Take 13 crystals that contain tantalum. Their longitudinal speed of sound and shear modulus, as listed below, were obtained from PET-OMat-S calculations in UPET 0.3.1. Whether all of these crystals can be made is a separate question. Calculations like these do not answer it. Some of the crystals exist only on paper.

| crystal | longitudinal speed of sound (km/s) | shear modulus (GPa) |
|---|---|---|
| TaFe2B4 (Immm) | 7.35 | 180.0 |
| TaNb3B4 (Pm-3m) | 6.90 | 131.5 |
| TaWC2 (P4/mmm) | 6.15 | 166.4 |
| Ta2NiO6 (Cmmm) | 5.98 | 81.3 |
| Ta2ZnO6 (P4_2/mnm) | 5.96 | 80.3 |
| TaW2Si3Ge3 (I4mm) | 5.83 | 135.2 |
| TaAl2Co (P4/mmm) | 5.57 | 78.1 |
| Ta3AlCo8 (C2/m) | 5.53 | 104.7 |
| Ta4SeS3N4 (I4mm) | 5.51 | 82.5 |
| TaAl2Rh (P4/mmm) | 5.32 | 66.7 |
| TiTaAlMo (F-43m) | 4.97 | 40.4 |
| TaCoCu (Imma) | 4.83 | 81.3 |
| Ta6V7 (R-3m) | 4.65 | 52.7 |

In the table, TaFe2B4 has the highest longitudinal speed of sound. That value is 7.35 km/s. At the other end sits Ta6V7, with 4.65 km/s. The shear modulus and the longitudinal speed of sound tend to move together. A higher shear modulus usually comes with a higher longitudinal speed of sound. There can be exceptions. Ta3AlCo8 and Ta2ZnO6 break the pattern. The shear modulus of Ta3AlCo8 is higher: 104.7 GPa against 80.3 GPa. But its longitudinal speed of sound is lower: 5.53 km/s against 5.96 km/s.